### Change in volume per atom, maximum gap near the Fermi level and substitution energy of point defects in crystals that contain lanthanum

This covers 9 point defects in crystals that contain lanthanum. For each one the table gives change in volume per atom, maximum gap near the Fermi level and substitution energy, calculated with PBEsol in VASP.

| crystal | crystal structure | defect | change in volume (%) | max. gap near the Fermi level (eV) | substitution energy (eV) |
|---|---|---|---|---|---|
| KLaF4 | Pmn2_1 | Ca-doped, cell of 24 atoms | −2.7 | 6.9 | 0.81 |
| LaYAl2O6 | R32 | Cd-doped, cell of 40 atoms | 4.4 | 4.4 | 8.33 |
| La2YAlO6 | R-3 | Lu-doped, cell of 40 atoms | −0.5 | 4.3 | −0.10 |
| LaY2AlO6 | R3 | Bi-doped, cell of 30 atoms | 0.8 | 3.1 | 6.09 |
| LaVO4 | P2_1/c | W-doped, cell of 24 atoms | 1.3 | 3.1 | 2.64 |
| SrLaAlO4 | I4mm | Br-doped, cell of 35 atoms | 4.2 | 2.9 | 5.17 |
| LaCrO3 | R-3c | Pb-doped, cell of 40 atoms | −0.3 | 1.2 | 5.99 |
| La3CuGeSe7 | P6_3 | P-doped, cell of 24 atoms | −1.3 | 1.0 | 1.98 |
| LaTaN2O | Fmmm | Se-doped, cell of 30 atoms | 4.3 | 0.4 | 2.49 |

Of all these crystals, Cd-doped LaYAl2O6 has the highest substitution energy and Lu-doped La2YAlO6 the lowest. The values are 8.33 eV and −0.10 eV. There is a rough trend. A higher substitution energy mostly comes with a larger change in volume per atom. Compare Bi-doped LaY2AlO6 with Se-doped LaTaN2O. Bi-doped LaY2AlO6 has a higher substitution energy (6.09 eV against 2.49 eV). Its change in volume per atom, though, is smaller: 0.8 % against 4.3 %. Another case is Pb-doped LaCrO3 against W-doped LaVO4. With 5.99 eV against 2.64 eV, Pb-doped LaCrO3 has the higher substitution energy. Even so, its change in volume per atom is smaller: −0.3 % for Pb-doped LaCrO3 and 1.3 % for W-doped LaVO4. For the defects: they are neutral, and atoms go to or come from the pure elements.